**Table of density, Young's modulus, longitudinal speed of sound and mean nearest-neighbour distance for crystals that contain zinc**

We ran PET-OMAD-S+D3(BJ) calculations in UPET for 17 crystals that contain zinc. The table shows the resulting density, Young's modulus, longitudinal speed of sound and mean nearest-neighbour distance. Calculations of this kind do not show whether all of these crystals can be made. Some of them exist only on paper.

```json
[
  {"crystal": "Mg5ZnAl4N8 (P1)", "density (g/cm³)": 3.6, "Young's modulus (GPa)": 203.31, "longitudinal speed of sound (km/s)": 8.33, "mean nearest-neighbour distance (Å)": 1.95},
  {"crystal": "Mg3Zn3Al4N8 (C2)", "density (g/cm³)": 4.2, "Young's modulus (GPa)": 177.83, "longitudinal speed of sound (km/s)": 7.46, "mean nearest-neighbour distance (Å)": 1.93},
  {"crystal": "ZnBeS2 (Pmc2_1)", "density (g/cm³)": 3.6, "Young's modulus (GPa)": 116.05, "longitudinal speed of sound (km/s)": 6.45, "mean nearest-neighbour distance (Å)": 2.13},
  {"crystal": "ZnSiAsP (P-4)", "density (g/cm³)": 4.3, "Young's modulus (GPa)": 120.03, "longitudinal speed of sound (km/s)": 5.92, "mean nearest-neighbour distance (Å)": 2.30},
  {"crystal": "Zn6AlGa2BN8 (P1)", "density (g/cm³)": 4.9, "Young's modulus (GPa)": 82.46, "longitudinal speed of sound (km/s)": 5.44, "mean nearest-neighbour distance (Å)": 1.79},
  {"crystal": "MgZn2SeS2 (I-4m2)", "density (g/cm³)": 4.0, "Young's modulus (GPa)": 66.33, "longitudinal speed of sound (km/s)": 5.06, "mean nearest-neighbour distance (Å)": 2.35},
  {"crystal": "Zn6TeSe3S2 (C2)", "density (g/cm³)": 5.3, "Young's modulus (GPa)": 75.12, "longitudinal speed of sound (km/s)": 4.49, "mean nearest-neighbour distance (Å)": 2.35},
  {"crystal": "Zn6TeSe3S2 (P3m1)", "density (g/cm³)": 5.3, "Young's modulus (GPa)": 74.28, "longitudinal speed of sound (km/s)": 4.47, "mean nearest-neighbour distance (Å)": 2.37},
  {"crystal": "MgZnSe2 (P6_3mc)", "density (g/cm³)": 4.4, "Young's modulus (GPa)": 49.04, "longitudinal speed of sound (km/s)": 4.30, "mean nearest-neighbour distance (Å)": 2.45},
  {"crystal": "Zn6Te2Se3S (C2)", "density (g/cm³)": 5.6, "Young's modulus (GPa)": 70.44, "longitudinal speed of sound (km/s)": 4.23, "mean nearest-neighbour distance (Å)": 2.40},
  {"crystal": "Zn3TeSe2 (P6_3mc)", "density (g/cm³)": 5.7, "Young's modulus (GPa)": 67.07, "longitudinal speed of sound (km/s)": 4.09, "mean nearest-neighbour distance (Å)": 2.44},
  {"crystal": "MgZn2CdSe4 (Pm)", "density (g/cm³)": 5.1, "Young's modulus (GPa)": 51.96, "longitudinal speed of sound (km/s)": 4.07, "mean nearest-neighbour distance (Å)": 2.45},
  {"crystal": "ZnGeSb2 (I-42d)", "density (g/cm³)": 5.9, "Young's modulus (GPa)": 64.77, "longitudinal speed of sound (km/s)": 3.88, "mean nearest-neighbour distance (Å)": 2.59},
  {"crystal": "Zn5CdTe3Se3 (P3m1)", "density (g/cm³)": 5.8, "Young's modulus (GPa)": 56.58, "longitudinal speed of sound (km/s)": 3.82, "mean nearest-neighbour distance (Å)": 2.49},
  {"crystal": "ZnCd3Se4 (P2_1)", "density (g/cm³)": 5.8, "Young's modulus (GPa)": 44.32, "longitudinal speed of sound (km/s)": 3.71, "mean nearest-neighbour distance (Å)": 2.51},
  {"crystal": "ZnCdTe2 (P3m1)", "density (g/cm³)": 6.0, "Young's modulus (GPa)": 47.64, "longitudinal speed of sound (km/s)": 3.47, "mean nearest-neighbour distance (Å)": 2.65},
  {"crystal": "Zn2CdHg2Te5 (Imm2)", "density (g/cm³)": 7.0, "Young's modulus (GPa)": 41.15, "longitudinal speed of sound (km/s)": 3.15, "mean nearest-neighbour distance (Å)": 2.69}
]
```

The longitudinal speed of sound ranges from 3.15 km/s for Zn2CdHg2Te5 to 8.33 km/s for Mg5ZnAl4N8. A higher longitudinal speed of sound mostly goes with a smaller mean nearest-neighbour distance here. An example against the trend: Mg5ZnAl4N8 has a longitudinal speed of sound of 8.33 km/s, Zn6AlGa2BN8 one of 5.44 km/s. The mean nearest-neighbour distance of Mg5ZnAl4N8 is 1.95 Å, which is larger than 1.79 Å for Zn6AlGa2BN8. Among the entries, 3 contain aluminium. Their longitudinal speed of sound averages 7.08 km/s, while the other crystals average 4.37 km/s.